## Computed band gap and volume per atom for crystals of space group P4/nmm

We calculated the band gap and volume per atom of 17 crystals of space group P4/nmm with LAK in VASP 6.6.1, and the results are listed below.

```
crystal,band gap (eV),volume per atom (Å³)
TaPO5,4.53,12.0
NbPO5,3.74,12.3
NiIrAs,0.00,13.7
TaRe,0.00,16.8
TaPd,0.00,17.2
TaPtGe,0.00,17.7
NaCuSe,0.87,19.0
TiCd,0.00,20.1
PbClF,4.03,20.8
ZrAu,0.00,21.0
KMgAs,2.02,26.8
BaMgGe,0.00,29.6
SrSbP,0.00,30.1
KMgBi,0.55,34.5
RbMnBi,0.55,35.7
CsMnBi,0.61,38.8
SrIBr,3.53,39.4
```

Knowing the band gap of a crystal here tells you little about its volume per atom.